Calculated values of mean nearest-neighbour distance, minimum direct gap and effective electron mass for crystals of space group P4mm

Calculations with optB88-vdW in SIESTA 5.4.2 were made for 7 crystals of space group P4mm, and the mean nearest-neighbour distance, minimum direct gap and effective electron mass obtained from them are listed below. The mean atomic mass was not a result of the calculations. It followed directly from the formula.

| crystal | mean nearest-neighbour distance (Å) | minimum direct gap (eV) | mean atomic mass (u) | electron mass (mₑ) |
|---|---|---|---|---|
| CdSn3O4 | 2.2612 | 1.5 | 66.57 | 1.2 |
| MgSn3O4 | 2.1829 | 1.8 | 55.55 | 0.5 |
| Ba2TiPbO6 | 2.1590 | 0.9 | 62.57 | 0.5 |
| Ba2ZrTiO6 | 2.1573 | 2.4 | 50.97 | 0.6 |
| Ba2HfTiO6 | 2.1562 | 2.5 | 59.70 | 0.7 |
| Ba2TiSnO6 | 2.1543 | 2.5 | 53.72 | 0.5 |
| CaTi2SnO6 | 1.9871 | 2.7 | 35.05 | 0.8 |

In most cases, a crystal with a larger mean nearest-neighbour distance than another had a smaller minimum direct gap. One exception was CdSn3O4: its mean nearest-neighbour distance was larger than that of Ba2TiPbO6 (2.2612 Å against 2.1590 Å), yet its minimum direct gap, 1.5 eV, was larger than the 0.9 eV of Ba2TiPbO6. Of all the crystals listed, CdSn3O4 had the largest mean nearest-neighbour distance and CaTi2SnO6 the smallest. A similar mean nearest-neighbour distance did not mean a similar minimum direct gap. The crystals Ba2TiPbO6 and Ba2TiSnO6 had a mean nearest-neighbour distance of 2.1590 Å and 2.1543 Å, but a minimum direct gap of 0.9 eV and 2.5 eV.